### Calculated densities of states at the Fermi level for crystals that contain gallium

The table below covers 10 crystals that contain gallium. The densities of states at the Fermi level in it were calculated with PBEsol, using VASP. One thing to keep in mind: the structures were relaxed beforehand with a different method, PBE. The mean atomic mass column is just worked out from the formula of each crystal.

```
crystal,mean atomic mass (u),DOS at the Fermi level (states/eV per atom)
Al2GaPtRu2 (Cmmm),86.8,0.22
AlGaCo2 (P4/mmm),53.6,0.53
Al2GaPd2Pt (Cmmm),88.6,0.32
Al2GaNi2Pt (Cmmm),72.7,0.38
Mn2AlGa (Pmmm),51.6,0.52
Al2Ga3Fe5 (C2/m),54.2,0.96
Al2Ga3Co5 (R-3m),55.8,0.58
Mn5Al2Ga3 (C2/m),53.8,0.50
Al2GaCo2Pt (Cmmm),72.8,0.34
AlGaFe2 (P4/mmm),52.1,1.14
```

For density of states at the Fermi level, the two ends are AlGaFe2 at 1.14 states/eV per atom and Al2GaPtRu2 at 0.22 states/eV per atom. If you sort by mean atomic mass, the density of states at the Fermi level mostly goes down, so a higher mean atomic mass tends to come with a lower density of states at the Fermi level. If you compare Al2Ga3Fe5 with Mn2AlGa, it goes against the trend. Al2Ga3Fe5 has the higher mean atomic mass (54.2 u against 51.6 u), and still its density of states at the Fermi level (0.96 states/eV per atom) is higher than that of Mn2AlGa (0.52 states/eV per atom). Compare AlGaCo2 and Al2Ga3Fe5. Their mean atomic mass is nearly the same, 53.6 u and 54.2 u, but their density of states at the Fermi level differs clearly, 0.53 states/eV per atom against 0.96 states/eV per atom.